### Films that contain arsenic: ionisation energy, band gap and electron affinity

Calculations with PBE+D3(BJ), run in GPAW, supplied the ionisation energy, band gap and electron affinity of the 10 films that contain arsenic collected in the table below. The geometry of each crystal came from an earlier relaxation with PBEsol, a method other than the one used for the values here.

| crystal | crystal structure | film | ionisation energy (eV) | band gap (eV) | electron affinity (eV) |
|---|---|---|---|---|---|
| Al5AsP4(100) | I-4 | 8.7 Å | 5.2 | 0.58 | 4.7 |
| Al3Sb2As(11-20) | P3m1 | 10.6 Å | 4.9 | 0.55 | 4.4 |
| GaAlAs2(11-20) | R3m | 14.0 Å | 5.1 | 0.78 | 4.3 |
| AlGa2BAs4(11-20) | P3m1 | 7.7 Å | 5.1 | 1.14 | 4.0 |
| AlInAsP(11-20) | R3m | 8.1 Å | 5.2 | 1.33 | 3.9 |
| Al4AsP3(010) | Cm | 3.9 Å | 5.9 | 2.15 | 3.8 |
| In2SbAs(11-20) | R3m | 8.9 Å | 4.6 | 0.84 | 3.8 |
| AlGa2As2P(11-20) | P3m1 | 4.0 Å | 5.5 | 1.78 | 3.7 |
| AlIn4Sb3As2(010) | Cm | 8.9 Å | 4.6 | 0.96 | 3.7 |
| GaInAsN(11-20) | P3m1 | 3.7 Å | 5.2 | 1.98 | 3.2 |

There is a general trend linking the two properties. Crystals whose electron affinity is larger mostly have a band gap that is smaller. The comparison between AlGa2BAs4(11-20) and In2SbAs(11-20) breaks the pattern. The electron affinity is 4.0 eV for AlGa2BAs4(11-20) and 3.8 eV for In2SbAs(11-20), but the band gap of AlGa2BAs4(11-20), 1.14 eV, is larger than the 0.84 eV found for In2SbAs(11-20).